Overview of minimum direct gaps in crystals of space group Pmm2

For 10 crystals of space group Pmm2, we calculated the minimum direct gaps with GLLB-SC in GPAW 26.7.0, and the results are collected below. Structures were not relaxed in these runs but taken from a prior relaxation with PBEsol. The mean atomic mass depends only on the formula, so it is not an outcome of the calculations.

```
crystal     mean atomic mass (u)  minimum direct gap (eV)
SrTi2PbO6                     49                     3.76
ZrSnPb2O6                     72                     4.27
Zr3HfO8                       48                     7.37
Cd6Te2SeS3                    92                     1.38
AlGaSbAs                      73                     0.70
AlGa3P4                       45                     2.65
Ga3As2P                       65                     1.58
CaCdAsI                       89                     2.49
MgZnO2                        30                     4.22
CaTi2PbO6                     44                     4.37
```

- There is a general tendency here: where the mean atomic mass is higher, the minimum direct gap is usually smaller.
- Comparing ZrSnPb2O6 and AlGa3P4 shows an exception. The mean atomic mass is higher for ZrSnPb2O6 (72 u) than for AlGa3P4 (45 u). The minimum direct gap, however, is larger for ZrSnPb2O6 (4.27 eV) than for AlGa3P4 (2.65 eV).
- Of the crystals in the table, 5 contain oxygen. Their mean minimum direct gap is 4.80 eV, while that of the others is 1.76 eV.